## The minimum optical phonon frequency, bulk modulus and maximum zone-centre phonon frequency without LO shift of crystals of space group Cm that contain oxygen

Using MACE at the MACE-MPA-0 level, the minimum optical phonon frequency, bulk modulus and maximum zone-centre phonon frequency without LO shift were worked out for 14 crystals of space group Cm that contain oxygen, as the table shows. The average atomic mass came from the formula alone, not from the calculations.

| crystal | min. optical phonon at Γ (cm⁻¹) | bulk modulus (GPa) | mean atomic mass (u) | max. phonon at Γ, no LO shift (cm⁻¹) |
|---|---|---|---|---|
| MgZnSi2O6 | -44 | 151.67 | 24.2 | 975.5 |
| Sc2SiGeO7 | 92 | 148.29 | 27.5 | 1013.1 |
| Y2TaAsO8 | 92 | 145.07 | 46.8 | 796.1 |
| Sc2TiSiO7 | 137 | 137.46 | 25.3 | 923.6 |
| Sc2TiGeO7 | 117 | 136.87 | 29.3 | 858.2 |
| In2SiGeO7 | 96 | 129.20 | 40.2 | 1008.5 |
| Mg2Zn3O5 | 105 | 124.35 | 32.5 | 538.8 |
| Sc2TiSnO7 | 86 | 123.88 | 33.5 | 861.5 |
| ZnCuO2 | 65 | 119.86 | 40.2 | 483.7 |
| Zn4CdO5 | 64 | 117.07 | 45.4 | 511.0 |
| In2GeSnO7 | 75 | 98.17 | 48.5 | 843.9 |
| Ca2ZnCdO4 | 75 | 83.58 | 40.2 | 495.4 |
| Lu3GaO6 | 58 | 61.84 | 69.1 | 649.7 |
| Na3Cu5O4 | 50 | 58.58 | 37.6 | 629.1 |

No crystal in the table exceeded the bulk modulus of MgZnSi2O6, which came to 151.67 GPa, and none fell below the 58.58 GPa of Na3Cu5O4. The maximum zone-centre phonon frequency without LO shift and the bulk modulus tended to go up together in this table. A counterexample came from In2GeSnO7 and Mg2Zn3O5: with 843.9 cm⁻¹ the maximum zone-centre phonon frequency without LO shift of In2GeSnO7 was higher than the 538.8 cm⁻¹ of Mg2Zn3O5, but its bulk modulus of 98.17 GPa was lower than 124.35 GPa. The comparison of Lu3GaO6 with ZnCuO2 turned up a further case. The maximum zone-centre phonon frequency without LO shift of Lu3GaO6 was higher (649.7 cm⁻¹ versus 483.7 cm⁻¹), and yet the bulk modulus of Lu3GaO6 was lower (61.84 GPa versus 119.86 GPa). For the 4 crystals that contain silicon, the average bulk modulus was 141.66 GPa. The remaining crystals averaged 106.93 GPa. The phonon table followed the usual practice of writing imaginary frequencies as negative numbers. Wherever one appeared, it indicated that the structure was not stable in this form.